Listed below are 8 crystals that contain indium together with their bulk modulus, volume per atom and density, each obtained from a PET-OMat-S+D3(BJ) calculation in UPET.

```
crystal       structure  bulk modulus (GPa)  volume per atom (Å³)  density (g/cm³)
Sc3GaIn2N6           C2              191.33                  11.5            6.250
Sc2InN3          I4/mmm              188.60                  11.7            5.816
In5BN6             P31m              146.17                  13.6            6.829
YInN2          I4_1/amd              163.73                  13.6            7.057
AlGa2In2AsP4         Cm               72.03                  22.6            4.364
GaInP2             P3m1               70.62                  22.9            4.478
GaIn3S4              Pm               32.35                  24.9            4.522
In8Te4Se3S         P3m1               26.58                  31.8            5.545
```

At 31.8 Å³, the volume per atom of In8Te4Se3S exceeds that of every other entry, and at 11.5 Å³, the volume per atom of Sc3GaIn2N6 is below all the rest. Taken as a whole, the table suggests that a lower bulk modulus usually accompanies a larger volume per atom. If the table is divided according to whether the crystals contain nitrogen, the 4 that do have a mean volume per atom of 12.6 Å³ and the rest 25.6 Å³.